Here we compare 10 films with (001) faces that contain selenium by their work function, surface energy, band gap and mean nearest-neighbour distance. All values come from calculations with PBEsol in GPAW 26.7.0.

```
crystal	crystal structure	film	work function (eV)	surface energy (J/m²)	band gap (eV)	mean nearest-neighbour distance (Å)
ScSe(001)	rock salt	5.4 Å	3.5	0.4	0.0	2.68
TiSe(001)	Pnma	6.2 Å	4.0	1.0	0.0	2.53
Ta4GaSe8(001)	F-43m	5.2 Å	4.7	0.5	0.0	2.52
Ti4ZnAs4Se(001)	I4/mmm	5.1 Å	4.3	0.7	0.0	2.51
Nb4GaSe8(001)	F-43m	15.5 Å	4.9	0.4	0.0	2.48
Cr3Se4(001)	C2/m	16.8 Å	4.8	1.2	0.0	2.46
CuSe2(001)	Pa-3	12.1 Å	5.0	0.3	0.0	2.40
PdPtSe2S2(001)	P2_1/c	8.4 Å	5.1	0.7	0.0	2.28
NiSeS(001)	P2_1/c	5.7 Å	5.0	0.4	0.0	2.27
FeCo2Se4(001)	C2/m	5.3 Å	5.1	1.0	0.0	2.24
```

The smallest mean nearest-neighbour distance belongs to FeCo2Se4(001) (2.24 Å), the largest mean nearest-neighbour distance to ScSe(001) (2.68 Å). When we move to crystals whose work function is larger, the mean nearest-neighbour distance mostly becomes smaller. The tendency does not hold for Ta4GaSe8(001) and Ti4ZnAs4Se(001). Although Ta4GaSe8(001) has a larger work function (4.7 eV against 4.3 eV), its mean nearest-neighbour distance is larger than that of Ti4ZnAs4Se(001) (2.52 Å against 2.51 Å).